Table of formation energy, minimum direct gap and lattice parameter c for crystals of space group I-4 that contain oxygen

The table below lists formation energy, minimum direct gap and lattice parameter c for 6 crystals of space group I-4 that contain oxygen, calculated with r2SCAN+rVV10 in the unnamed plane-wave code.

| crystal | formation energy (eV/atom) | minimum direct gap (eV) | c (Å) |
|---|---|---|---|
| Sc2TaBiO8 | -2.83 | 2.16 | 10.585 |
| Zr2GeSnO8 | -2.84 | 4.37 | 10.558 |
| Zr2SiGeO8 | -3.15 | 4.87 | 10.530 |
| Zr2TiGeO8 | -3.24 | 3.95 | 10.487 |
| Sc2TaVO8 | -3.33 | 2.86 | 10.482 |
| Sc2TaNbO8 | -3.44 | 4.18 | 10.430 |

Of all entries, Sc2TaBiO8 shows the largest lattice parameter c and Sc2TaNbO8 the smallest: 10.585 Å against 10.430 Å. Every crystal holds the same rank for formation energy as for lattice parameter c. The calculations do not establish that all listed crystals can be made. Some exist only on paper.